The following table lists 13 crystals that contain titanium together with their maximum atomic spin moment and bulk modulus, values that were obtained from PBEsol calculations carried out in the unnamed plane-wave code.

| crystal | max. spin moment of an atom (μB) | bulk modulus (GPa) |
|---|---|---|
| TiMnF6 (R-3) | 4.29 | 12 |
| Ba2TiFeO6 (P4/mmm) | 2.58 | 163 |
| Ti2CrN3 (Immm) | 1.75 | 291 |
| Ti2CrN3 (C2/m) | 1.50 | 295 |
| TiCrCN (P4/mmm) | 1.12 | 262 |
| Ti3Ag5 (Amm2) | 1.05 | 124 |
| Ba2TiRuO6 (Fm-3m) | 1.02 | 185 |
| ZrTiV2O8 (P1) | 0.89 | 190 |
| TiCo (CsCl type) | 0.82 | 178 |
| TiVO4 (P-42_1m) | 0.72 | 234 |
| TiAlO3 (R3c) | 0.68 | 219 |
| TiTaCu2 (P4/mmm) | 0.23 | 175 |
| Li4Ti3Nb (Im-3m) | 0.15 | 67 |

The largest maximum atomic spin moment in the table is found for TiMnF6, namely 4.29 μB, and the smallest for Li4Ti3Nb, namely 0.15 μB. No clear relation between the maximum atomic spin moment and the bulk modulus emerges from these results.